**Calculated effective hole mass, band gap and effective electron mass of crystals that contain oxygen**

For 6 crystals that contain oxygen, the effective hole mass, band gap and effective electron mass were calculated with BEEF-vdW in VASP 6.6.1, and the results are collected in the following table. The crystal structures had been relaxed beforehand with HSE06.

| crystal | structure | hole mass (mₑ) | band gap (eV) | electron mass (mₑ) |
|---|---|---|---|---|
| Ag2HgSiSe3O | Cm | 0.60 | 0.314 | 0.141 |
| Ag2HgSiTe2SeO | Cm | 0.64 | 0.398 | 0.125 |
| LaBiTeO2 | I4mm | 0.62 | 0.916 | 0.188 |
| Ba3MoO6 | C2/m | 1.96 | 2.130 | 0.873 |
| Ti3SiO8 | P3m1 | 1.83 | 3.417 | 1.336 |
| La2MgHfO6 | R-3 | 1.14 | 4.119 | 4.598 |

The values of the effective electron mass extend from 0.125 mₑ, obtained for Ag2HgSiTe2SeO, up to 4.598 mₑ, obtained for La2MgHfO6. As a rule, though not without exceptions, the crystals with the larger band gaps are also those with the larger effective electron masses. An exception is provided by Ag2HgSiTe2SeO and Ag2HgSiSe3O. The band gap is larger for Ag2HgSiTe2SeO, at 0.398 eV compared with 0.314 eV, yet the effective electron mass of Ag2HgSiTe2SeO is smaller, at 0.125 mₑ compared with 0.141 mₑ.